Films that contain copper: calculated mean nearest-neighbour distance and minimum direct gap

This table collects our r2SCAN results for the mean nearest-neighbour distance and minimum direct gap of 9 films that contain copper. We run all calculations in the unnamed code.

\begin{tabular}{lrrrr}
\hline
crystal & crystal structure & film & mean nearest-neighbour distance (Å) & minimum direct gap (eV) \\
\hline
Cu2SiSe3(010) & Cc & 11.6 Å & 2.2995 & 0.9 \\
LiCuS(11-20) & P6\_3/mmc & 3.9 Å & 2.1935 & 2.7 \\
In2CuAgTe2Se2(100) & C2 & 12.2 Å & 2.5430 & 0.9 \\
CaCu2S2(11-20) & P-3m1 & 7.7 Å & 2.3693 & 1.6 \\
Mg2InCuS4(100) & I-42m & 14.0 Å & 2.3824 & 1.6 \\
AlInCu2O4(11-20) & P-3m1 & 6.2 Å & 1.8494 & 0.7 \\
LiCuBrCl(11-20) & P3m1 & 7.8 Å & 2.3155 & 2.8 \\
GaCuO2(11-20) & R-3m & 8.9 Å & 1.8625 & 1.0 \\
CuScO2(11-20) & P6\_3/mmc & 4.8 Å & 1.8716 & 2.3 \\
\hline
\end{tabular}

No clear tendency connects minimum direct gap and mean nearest-neighbour distance in the table. The mean nearest-neighbour distance is largest for In2CuAgTe2Se2(100), at 2.5430 Å, and smallest for AlInCu2O4(11-20), at 1.8494 Å.